### Calculated maximum zone-centre phonon frequency without LO shift, minimum optical phonon frequency and density of states near the Fermi level for crystals of space group P-6m2

Below are maximum zone-centre phonon frequency without LO shift, minimum optical phonon frequency and density of states near the Fermi level of 10 crystals of space group P-6m2. We calculated them with VASP at the PBE level.

| crystal | max. phonon at Γ, no LO shift (cm⁻¹) | min. optical phonon at Γ (cm⁻¹) | DOS within 0.2 eV of the Fermi level (states/eV per atom) |
|---|---|---|---|
| Ni2SeS | 223 | 90.98 | 0.7 |
| Cu2SnBi | 196 | 77.83 | 0.4 |
| Cd2AsF | 231 | -33.85 | 0.1 |
| Ni2PI | 299 | -33.14 | 0.8 |
| CdPt2Sn | 150 | 95.35 | 0.4 |
| Ta2SeC | 531 | 133.51 | 0.2 |
| NaLiHg | 249 | -36.20 | 0.5 |
| HfWSi2 | 391 | 106.75 | 0.5 |
| LiZnB2 | 1291 | -150.57 | 0.2 |
| BaAlGe | 328 | 48.24 | 0.5 |

In these crystals, maximum zone-centre phonon frequency without LO shift and density of states near the Fermi level do not appear to be related in any clear way. Ni2PI has the highest density of states near the Fermi level here (0.8 states/eV per atom). Cd2AsF has the lowest (0.1 states/eV per atom).

A negative frequency in the table below is an imaginary one. Its presence tells us the structure cannot stay in this form.